# Values of density and volume per atom in a set of crystals of space group P2/m

For 18 crystals of space group P2/m, the density and volume per atom were calculated with PET-OMat-S using UPET, and the results are collected below. The mean atomic mass is not a calculated result but follows from the chemical formula.

| crystal | mean atomic mass (u) | density (g/cm³) | volume per atom (Å³) |
|---|---|---|---|
| LiFe2AgO4 | 36 | 4.9 | 12.3 |
| FeCo5 | 58 | 8.8 | 11.0 |
| Mg7CdO8 | 26 | 4.2 | 10.2 |
| Hf2TiCrN4 | 64 | 10.1 | 10.5 |
| CrCoB8 | 20 | 4.5 | 7.3 |
| CuAu3Sn4 | 141 | 10.3 | 22.8 |
| ZnHgPb6Te8 | 158 | 7.6 | 34.7 |
| YSc7N8 | 32 | 4.5 | 11.9 |
| Ti2TaNbW4 | 138 | 13.8 | 16.7 |
| Ti2CoRuSi8 | 40 | 4.4 | 15.2 |
| FeNiPdPt | 104 | 13.1 | 13.1 |
| Hf2TiN3 | 74 | 11.2 | 11.1 |
| Ru3WO8 | 51 | 7.7 | 11.0 |
| Hf2TiC3 | 73 | 10.3 | 11.8 |
| ScGaInBN4 | 37 | 4.6 | 13.4 |
| ScAl2GaN4 | 28 | 4.9 | 9.6 |
| MgZnC2N4 | 21 | 3.2 | 11.1 |
| Al2Cu | 39 | 4.5 | 14.5 |

Of all entries, Ti2TaNbW4 has the highest density, at 13.8 g/cm³, and MgZnC2N4 the lowest density, at 3.2 g/cm³. In most cases, the higher the mean atomic mass, the higher the density. Ti2CoRuSi8 runs against this trend: its mean atomic mass is higher than that of ScAl2GaN4 (40 u against 28 u), yet its density is lower (4.4 g/cm³ against 4.9 g/cm³). Although the atoms of Ti2CoRuSi8 are heavier, its density is below that of ScAl2GaN4. Its volume per atom of 15.2 Å³, compared with 9.6 Å³ for ScAl2GaN4, accounts for this. The comparison of ZnHgPb6Te8 with Hf2TiC3 also runs against the tendency. ZnHgPb6Te8 has a higher mean atomic mass, 158 u compared with 73 u, while its density, 7.6 g/cm³, is lower than that of Hf2TiC3, 10.3 g/cm³. Density is mean atomic mass over volume per atom, so the heavier atoms of ZnHgPb6Te8 are more than offset by their larger volume per atom (34.7 Å³ against 11.8 Å³). For this reason ZnHgPb6Te8 is less dense than Hf2TiC3. Grouping the crystals by whether they contain hafnium gives a mean density of 10.5 g/cm³ for the 3 that do and 6.7 g/cm³ for the others.

Such calculations leave open whether all of these crystals can be made. Several are so far only on paper.